The table below lists the basal-plane Drude plasma energy, Young's modulus and electron mean free path at 300 K of 9 crystals that contain palladium. I calculated all values with PBEsol in the unnamed plane-wave code.

```
crystal     structure  basal-plane Drude plasma energy (eV)  Young's modulus (GPa)  electron mean free path at 300 K (nm)
Ni2Pd2SiGe       P4mm                                 3.536                 183.50                                     27
In3NiPd          P3m1                                 5.732                 130.32                                     18
InCuPd2          P3m1                                 5.716                 109.38                                     11
SrCuPdGe2       I-4m2                                 5.103                  94.47                                      5
PdPtTe4         P-3m1                                 5.404                  85.78                                      8
InAuPd2          P3m1                                 5.563                  73.86                                     10
CuAuPdSn2        P3m1                                 6.497                  48.18                                      6
NiAuPdSn         P3m1                                 4.999                  39.46                                      8
PdSe        NiAs type                                 4.445                  32.74                                      4
```

The Young's modulus ranges from 32.74 GPa for PdSe up to 183.50 GPa for Ni2Pd2SiGe. A higher Young's modulus tends to come with a longer electron mean free path at 300 K here, although the pattern is not strict. Compare SrCuPdGe2 with NiAuPdSn: with Young's modulus values of 94.47 GPa and 39.46 GPa, the Young's modulus of SrCuPdGe2 is higher. Its electron mean free path at 300 K, however, is shorter, at 5 nm against 8 nm. Among the 3 crystals that contain gold, the Young's modulus averages 53.83 GPa. The remaining crystals average 106.03 GPa. Keep in mind that these calculations say nothing about whether each crystal can actually be made. Some are known only on paper.